Computed maximum atomic spin moment and band gap for a set of crystals of space group Fm-3m that contain oxygen

We calculated the maximum atomic spin moment and band gap of 9 crystals of space group Fm-3m that contain oxygen with PBE+U, using SIESTA, and collect the results in the table below. The crystal structures used in these calculations had been relaxed beforehand with PBEsol. The mean atomic mass listed in the table is not a calculated quantity but follows directly from the chemical formula.

```
crystal    max. spin moment of an atom (μB)  band gap (eV)  mean atomic mass (u)
Ba2TaFeO6                             4.136          1.436                  60.7
Ba2TiMnO6                             2.837          0.990                  47.3
Sr2TiMnO6                             2.768          1.262                  37.4
Ca2TiMnO6                             2.725          1.483                  27.9
Ba2NiMoO6                             1.738          2.061                  52.5
NiMoPb2O6                             1.730          1.636                  66.5
Ba2NiWO6                              1.727          2.814                  61.3
Sr2NiMoO6                             1.716          1.778                  42.6
Ca2NiMoO6                             1.704          1.560                  33.1
```

Of all entries, the maximum atomic spin moment is largest for Ba2TaFeO6, at 4.136 μB, and smallest for Ca2NiMoO6, at 1.704 μB. A larger maximum atomic spin moment is, for most of the crystals, accompanied by a smaller band gap. Comparing Ba2NiMoO6 and Ca2NiMoO6 shows a deviation from this behaviour, since Ba2NiMoO6 combines a larger maximum atomic spin moment (1.738 μB against 1.704 μB) with a band gap that is larger (2.061 eV against 1.560 eV). The maximum atomic spin moment grows steadily along Ca2TiMnO6 2.725 μB, Sr2TiMnO6 2.768 μB, Ba2TiMnO6 2.837 μB, a series in which one element descends through its group while the rest of the composition is unchanged. A comparison of Ba2NiMoO6 and Ba2NiWO6 reveals a clear difference in band gap (2.061 eV and 2.814 eV) despite nearly equal values of the maximum atomic spin moment (1.738 μB and 1.727 μB).